**Table of net spin moment per atom and mean nearest-neighbour distance for films that contain cobalt**

Calculated net spin moment per atom and mean nearest-neighbour distance of 11 films that contain cobalt (PBEsol, VASP).

| crystal | crystal structure | film | net moment per atom (μB) | mean nearest-neighbour distance (Å) |
|---|---|---|---|---|
| Co2C(100) | Pnnm | 10.8 Å | 0.2 | 1.864 |
| Co3Ni(110) | P4/mmm | 3.4 Å | 1.5 | 2.335 |
| FeCoNi(100) | I4mm | 4.9 Å | 1.7 | 2.342 |
| CrCo2Si(110) | Heusler | 5.9 Å | 0.6 | 2.342 |
| CoNi4(001) | C2/m | 15.7 Å | 0.9 | 2.410 |
| CoNi3(100) | I4/mmm | 5.2 Å | 1.0 | 2.411 |
| CoPd(100) | Pmmn | 9.2 Å | 1.1 | 2.433 |
| AlCoRu(100) | I4mm | 4.3 Å | 0.5 | 2.438 |
| Co3Rh2(0001) | – | 10 Å, Rh at the surface | 1.2 | 2.441 |
| Al2CoAg(110) | – | 8 Å, Al at the surface | 0.0 | 2.490 |
| MnCoPt2(110) | – | 8 Å, Mn at the surface | 1.6 | 2.610 |

No clear link between net spin moment per atom and mean nearest-neighbour distance appears in these data. At 2.610 Å, the mean nearest-neighbour distance of MnCoPt2(110) is the largest mean nearest-neighbour distance in the table. At 1.864 Å, that of Co2C(100) is the smallest mean nearest-neighbour distance.